### Silicon vacancies in crystals that contain oxygen: maximum shift of a host atom, outward shift of the neighbours and defect formation energy

We calculated the maximum shift of a host atom, outward shift of the neighbours and defect formation energy of 9 silicon vacancies in crystals that contain oxygen. The method was SevenNet-0+D3(BJ), and the program was SevenNet.

```
crystal    crystal structure                                                                 defect  max. shift of a host atom (Å)  mean outward shift of neighbours (Å)  defect formation energy (eV)
Lu2Si2O7            P4_12_12                                           Si vacancy, cell of 43 atoms                           1.74                                 −0.36                        12.176
MgSiO3                  C2/m                                           Si vacancy, cell of 29 atoms                           0.82                                  0.19                        10.929
SnSiO4                  Cmmm                                           Si vacancy, cell of 23 atoms                           0.37                                  0.20                        13.498
TiSiO4                  Cmmm                                           Si vacancy, cell of 23 atoms                           0.36                                  0.23                        13.425
Si2GeSnO8               Cmmm                                           Si vacancy, cell of 23 atoms                           0.27                                  0.15                        14.099
Si3SnO8                 Immm                             Si vacancy (site 1 of 2), cell of 47 atoms                           0.24                                  0.16                        13.216
Si2N2O                Cmc2_1                                           Si vacancy, cell of 29 atoms                           0.22                                  0.08                        12.841
Si3GeO8                 Cmmm                             Si vacancy (site 1 of 2), cell of 23 atoms                           0.17                                  0.10                        15.324
SiO2                P4_2/mnm  Si vacancy, +1.2% biaxial strain in the (001) plane, cell of 23 atoms                           0.17                                  0.12                        15.210
```

There is an inverse tendency between maximum shift of a host atom and defect formation energy. Crystals with a larger maximum shift of a host atom mostly show a lower defect formation energy. Compare the Si vacancy in SnSiO4 with the Si vacancy in Si2N2O. The maximum shift of a host atom is 0.37 Å for the Si vacancy in SnSiO4 and 0.22 Å for the Si vacancy in Si2N2O. The defect formation energy, however, is 13.498 eV for the Si vacancy in SnSiO4 and 12.841 eV for the Si vacancy in Si2N2O, so that of the Si vacancy in SnSiO4 is higher.